The formation energy, density and lattice parameter a of 8 crystals of space group I4/mcm that contain sulfur are shown below. They were computed with MACE 0.3.16 at the MACE-MPA-0 level.

| crystal | formation energy (eV/atom) | density (g/cm³) | a (Å) |
|---|---|---|---|
| CaTiS3 | -1.4684 | 3.0 | 6.4854 |
| GaS | -0.4793 | 3.9 | 7.5025 |
| SnS2 | -0.1974 | 4.4 | 6.1124 |
| InS | -0.4356 | 4.5 | 8.0133 |
| BaHfS3 | -1.8383 | 5.5 | 6.9726 |
| InAgS2 | -0.2069 | 5.6 | 7.2637 |
| InTlS2 | -0.5282 | 5.8 | 8.0299 |
| TlS | -0.2165 | 7.0 | 8.0392 |

- The lattice parameter a ranges from 6.1124 Å for SnS2 to 8.0392 Å for TlS.
- Most crystals with a higher density also show a larger lattice parameter a.
- Compare BaHfS3 and GaS. The density is 5.5 g/cm³ for BaHfS3 and 3.9 g/cm³ for GaS. The lattice parameter a is 6.9726 Å for BaHfS3 and 7.5025 Å for GaS. So BaHfS3 has the higher density but the smaller lattice parameter a.
- The lattice parameter a increases steadily along the series GaS 7.5025 Å, InS 8.0133 Å, TlS 8.0392 Å.
- The 3 crystals that contain indium have a mean lattice parameter a of 7.7690 Å. The others have a mean of 7.0224 Å.